## Table of net spin moment per atom and band gap for crystals of space group P-3m1 that contain oxygen

Ran 9 crystals of space group P-3m1 that contain oxygen in VASP with r2SCAN. The table lists the resulting net spin moment per atom and band gap. Note on geometry. Relaxed earlier with PBEsol, a different method.

```
crystal  net moment per atom (μB)  band gap (eV)
Gd2SO2                       2.80           3.00
FeCoO2                       1.75           0.00
LaYV2O6                      0.40           0.00
MgNi2O3                      0.67           1.81
Gd2O3                        2.80           4.15
Pr2O3                        0.80           0.20
Hf2VO6                       0.11           0.00
Gd2SeO2                      2.80           2.21
Dy2O3                        2.00           0.53
```

Split the table. The 3 crystals that contain gadolinium have a mean band gap of 3.12 eV. The remaining ones have 0.42 eV. Crystals with a larger net spin moment per atom mostly have a larger band gap too. Not without exceptions. FeCoO2 and MgNi2O3 go against this. Net spin moment per atom: 1.75 μB for FeCoO2, 0.67 μB for MgNi2O3. Band gap: 0.00 eV for FeCoO2, 1.81 eV for MgNi2O3. So FeCoO2 has the larger net spin moment per atom but the smaller band gap.